For 9 crystals of space group Pmm2 we calculated the volume per atom and formation energy with LDA in VASP, and the results are in the table below.

| crystal | volume per atom (Å³) | formation energy (eV/atom) |
|---|---|---|
| Cd3HgTe2Se2 | 30.3 | -0.3635 |
| AlGaIn2Sb3As | 29.4 | -0.1161 |
| Y2ScNb | 23.7 | 0.2589 |
| Mg3Ag4Pt4Pb | 17.7 | -0.2376 |
| Zr2Pt2SiGe3 | 16.5 | -0.6693 |
| Mg3ZnPt3Sn | 16.2 | -0.4455 |
| ZrTiMo2Si4 | 15.2 | -0.4024 |
| AgIrWMo | 14.9 | 0.1383 |
| VWC2 | 9.6 | -0.1628 |

The formation energy and the volume per atom show no obvious trend against each other in this set.